We ran HSE06@PBE in GPAW on 8 films with (111) faces. What came out is the electron affinity, band gap and ionisation energy you see in the table. One thing to know: the crystal structures came from an earlier relaxation with PBEsol.

```
crystal        crystal structure                     film  electron affinity (eV)  band gap (eV)  ionisation energy (eV)
Mg2OsH6(111)               Fm-3m                    7.6 Å                   1.484          4.454                    5.94
C(111)                   diamond         10.3 Å, H-capped                   0.695          3.470                    4.17
SrF2(111)               fluorite                   10.0 Å                   1.075          8.446                    9.52
Si(111)                  diamond         18.8 Å, H-capped                   3.597          1.444                    5.04
Li8Ag2O5(111)                  –  13 Å, Ag at the surface                   4.592          1.307                    5.90
Cs2SnBr6(111)              Fm-3m                   18.7 Å                   4.544          2.528                    7.07
PbF2(111)               fluorite                   13.6 Å                   2.000          5.593                    7.59
Rb2Se(111)          antifluorite                    4.6 Å                   1.203          2.432                    3.63
```

Now compare the ionisation energy with the band gap. A higher ionisation energy mostly comes with a larger band gap. Here's an exception. The ionisation energy of Li8Ag2O5(111), 5.90 eV, is higher than the 4.17 eV of C(111). Even so, the band gap of Li8Ag2O5(111) is smaller: 1.307 eV, where C(111) has 3.470 eV. The band gap runs from 1.307 eV for Li8Ag2O5(111) up to 8.446 eV for SrF2(111). The ionisation energy of Mg2OsH6(111) is 5.94 eV. For Li8Ag2O5(111) it's 5.90 eV. Almost the same. But the band gap is 4.454 eV for one and 1.307 eV for the other.